The table lists elastic constant C44, minimum optical phonon frequency and shear modulus for 11 crystals of three elements. All values were calculated with PBE in VASP.

```
crystal	C44 (GPa)	min. optical phonon at Γ (cm⁻¹)	shear modulus (GPa)
VWN2 (P-6m2)	184.0	202	224
Ta2NbC3 (I4/mmm)	168.7	132	206
Ti3NbN4 (Pm-3m)	148.9	189	189
NiPtRu2 (P4mm)	152.2	105	138
InBN2 (P-4m2)	112.2	239	109
NbAlRu2 (P4/mmm)	99.5	152	108
NbAlCo2 (P4/mmm)	114.7	162	92
Zr3MoN4 (P-6m2)	82.2	30	89
BaMgS2 (R-3m)	30.5	102	23
BaMgSe2 (R-3m)	26.0	89	20
NaCuBr2 (P4/mmm)	12.2	-77	12
```

At the top of the shear modulus range is VWN2, with 224 GPa. At the bottom is NaCuBr2, with 12 GPa. Sorting by shear modulus roughly sorts by elastic constant C44 too. The crystals with a higher shear modulus mostly show a higher elastic constant C44. Compare Ti3NbN4 with NiPtRu2. The shear modulus of Ti3NbN4 is higher, at 189 GPa against 138 GPa. The elastic constant C44 of Ti3NbN4 is lower, at 148.9 GPa against 152.2 GPa. This breaks the trend. Mean shear modulus: 153 GPa for the 4 crystals that contain nitrogen, 86 GPa for all others.

The table lists imaginary frequencies as negative values. Any imaginary frequency means this form of the structure is not stable.